Electron affinity and effective electron mass across sheets that contain sulfur

The table below lists 16 sheets that contain sulfur with their electron affinity and effective electron mass, all of them calculated with rev-vdW-DF2 in VASP 6.6.1.

| crystal | form | electron affinity (eV) | electron mass (mₑ) |
|---|---|---|---|
| Bi2Sb2Te5S | single layer | 4.612 | 0.103 |
| Ge4Te2SeS | 2 layers | 4.000 | 0.144 |
| Sb2S3 | 3 layers | 5.395 | 0.149 |
| ZnPS3 | single layer | 4.075 | 0.257 |
| BiSbS2I2 | single layer | 4.168 | 0.276 |
| Sn2SbS2I3 | 2 layers | 4.557 | 0.324 |
| Hf2Se3S | 2 layers | 5.321 | 0.342 |
| Sn2SeS3 | 2 layers | 5.502 | 0.366 |
| SnS2 | 5 layers | 5.498 | 0.390 |
| GeSnSeS | 2 layers | 4.005 | 0.477 |
| ZrS2 | 2 layers | 5.528 | 0.501 |
| WSeS | 2 layers | 3.660 | 0.595 |
| W2Se3S | 2 layers | 3.803 | 0.623 |
| ZrHfSn2S8 | 2 layers | 5.588 | 0.668 |
| Sb2S2O | single layer | 3.713 | 0.673 |
| Ge2SeS | 3 layers | 3.782 | 1.744 |

Of all the crystals here, the effective electron mass is largest for Ge2SeS (1.744 mₑ) and smallest for Bi2Sb2Te5S (0.103 mₑ). If you try to line up the effective electron masses against the electron affinities, no clear pattern comes out for these crystals. With effective electron masses of 0.668 mₑ and 0.673 mₑ, ZrHfSn2S8 and Sb2S2O are practically level, while their electron affinities, 5.588 eV and 3.713 eV, differ clearly.